### Band gap and net spin moment per atom of sheets that contain tellurium from calculation

For this numerical experiment the band gap and net spin moment per atom of 8 sheets that contain tellurium were calculated with LDA, using CP2K, and the results are collected in the following table. The crystal structures were taken from an earlier relaxation with PBE+D3(BJ).

\begin{tabular}{lrrr}
\hline
crystal & form & band gap (eV) & net moment per atom (μB) \\
\hline
MnBi2Te4 & single layer & 0.7 & 0.71 \\
CrSiTe3 & single layer & 0.5 & 0.60 \\
MnBiSbTe4 & 2 layers & 0.4 & 0.71 \\
CrGeTe3 & single layer & 0.3 & 0.60 \\
VTeSe & 4 layers & 0.0 & 0.29 \\
MnInBiTe4 & 2 layers & 0.0 & 0.69 \\
VTe2 & 2 layers & 0.0 & 0.00 \\
CrMoGe2Te6 & 2 layers & 0.0 & 0.00 \\
\hline
\end{tabular}

The band gap and the net spin moment per atom broadly rise together: crystals whose band gap is larger usually also have a larger net spin moment per atom. Not all crystals follow the trend, as CrSiTe3 and MnInBiTe4 show. The band gap is larger for CrSiTe3 (0.5 eV versus 0.0 eV), but the net spin moment per atom of CrSiTe3, 0.60 μB, is smaller than that of MnInBiTe4, 0.69 μB.